Computed minimum direct gap and effective hole mass of crystals of four elements

This table covers 15 crystals of four elements. The columns give minimum direct gap and effective hole mass, calculated with PBE using Quantum ESPRESSO. Calculations of this kind do not show whether all of these crystals can be made. Some exist only on paper.

```json
[
  {"crystal": "NaLiAl2O4", "structure": "Pc", "minimum direct gap (eV)": 4.39, "hole mass (mₑ)": 2.962},
  {"crystal": "Y2TaNbO8", "structure": "P2", "minimum direct gap (eV)": 3.81, "hole mass (mₑ)": 1.870},
  {"crystal": "CsLiTa2O6", "structure": "R3m", "minimum direct gap (eV)": 2.98, "hole mass (mₑ)": 1.760},
  {"crystal": "Sc3Zn2InO8", "structure": "Cm", "minimum direct gap (eV)": 2.26, "hole mass (mₑ)": 1.055},
  {"crystal": "Mg2ZnPbTe4", "structure": "R3m", "minimum direct gap (eV)": 1.39, "hole mass (mₑ)": 0.953},
  {"crystal": "LaTaPb2O6", "structure": "C2/m", "minimum direct gap (eV)": 2.08, "hole mass (mₑ)": 0.913},
  {"crystal": "Na5Sb5P6H2", "structure": "Cm", "minimum direct gap (eV)": 0.77, "hole mass (mₑ)": 0.728},
  {"crystal": "TiTl2CdTe4", "structure": "I-42m", "minimum direct gap (eV)": 1.07, "hole mass (mₑ)": 0.647},
  {"crystal": "YAlGa4N6", "structure": "P3m1", "minimum direct gap (eV)": 1.80, "hole mass (mₑ)": 0.612},
  {"crystal": "YSc2Al2N5", "structure": "Cm", "minimum direct gap (eV)": 1.46, "hole mass (mₑ)": 0.443},
  {"crystal": "CaMgTeSe", "structure": "R3m", "minimum direct gap (eV)": 1.87, "hole mass (mₑ)": 0.382},
  {"crystal": "BeCd2SeS2", "structure": "P3m1", "minimum direct gap (eV)": 1.47, "hole mass (mₑ)": 0.354},
  {"crystal": "Zn4TeSeS2", "structure": "Cm", "minimum direct gap (eV)": 0.92, "hole mass (mₑ)": 0.270},
  {"crystal": "Al2GaIn2P5", "structure": "Cm", "minimum direct gap (eV)": 1.44, "hole mass (mₑ)": 0.246},
  {"crystal": "InBSbP", "structure": "R3m", "minimum direct gap (eV)": 0.54, "hole mass (mₑ)": 0.131}
]
```

The minimum direct gap ranges from 0.54 eV for InBSbP to 4.39 eV for NaLiAl2O4. Crystals with a larger minimum direct gap mostly have a larger effective hole mass as well. The tendency does not hold for CaMgTeSe and Mg2ZnPbTe4. CaMgTeSe has a larger minimum direct gap (1.87 eV vs. 1.39 eV). Its effective hole mass is nonetheless smaller (0.382 mₑ vs. 0.953 mₑ). Averaged over the 5 crystals that contain oxygen, the minimum direct gap is 3.10 eV. The remaining crystals give 1.27 eV.